### Crystals of space group P6_3/mmc: density and mean nearest-neighbour distance

The density and mean nearest-neighbour distance of 20 crystals of space group P6_3/mmc are shown below. They were computed with CP2K 2026.2 at the PBE level. The mean atomic mass is not a calculated result. It follows from the chemical formula.

| crystal | mean atomic mass (u) | density (g/cm³) | mean nearest-neighbour distance (Å) |
|---|---|---|---|
| Sc3Cd | 61.8 | 4.45 | 3.162 |
| InSiB | 51.2 | 4.76 | 2.419 |
| Zr3Pt | 117.2 | 9.43 | 2.955 |
| Ti3AlC2 | 32.4 | 4.21 | 2.237 |
| NaGaO2 | 31.2 | 4.00 | 2.073 |
| Ga3Ge | 70.4 | 5.98 | 2.984 |
| Al3Au | 69.5 | 6.37 | 2.618 |
| P2Te | 63.2 | 3.91 | 2.349 |
| InGe2N | 68.5 | 6.41 | 2.484 |
| NaZnSn | 69.0 | 4.79 | 2.941 |
| CsMgCl3 | 52.7 | 2.85 | 2.785 |
| SrAgAs | 90.1 | 5.81 | 2.893 |
| ScTlS2 | 78.4 | 5.53 | 2.761 |
| AgCl | 71.7 | 4.45 | 2.638 |
| Co2Ge | 63.5 | 9.05 | 2.380 |
| BaRuO3 | 57.3 | 6.73 | 2.197 |
| ScInSe3 | 79.3 | 4.79 | 2.688 |
| La2Pb | 161.7 | 7.89 | 3.401 |
| CuScO2 | 35.1 | 4.45 | 1.927 |
| GaInO3 | 46.5 | 6.36 | 2.024 |

The table shows a tendency. The higher the mean atomic mass, the larger the mean nearest-neighbour distance, in most cases. AgCl and Sc3Cd are an exception. AgCl has the higher mean atomic mass (71.7 u against 61.8 u). Yet its mean nearest-neighbour distance is smaller, at 2.638 Å against 3.162 Å. InGe2N is another exception. Its mean atomic mass of 68.5 u is higher than that of CsMgCl3 (52.7 u), yet its mean nearest-neighbour distance of 2.484 Å is smaller than the 2.785 Å of CsMgCl3.

PBE usually gives volumes slightly larger than measured ones. Its densities are therefore slightly too low.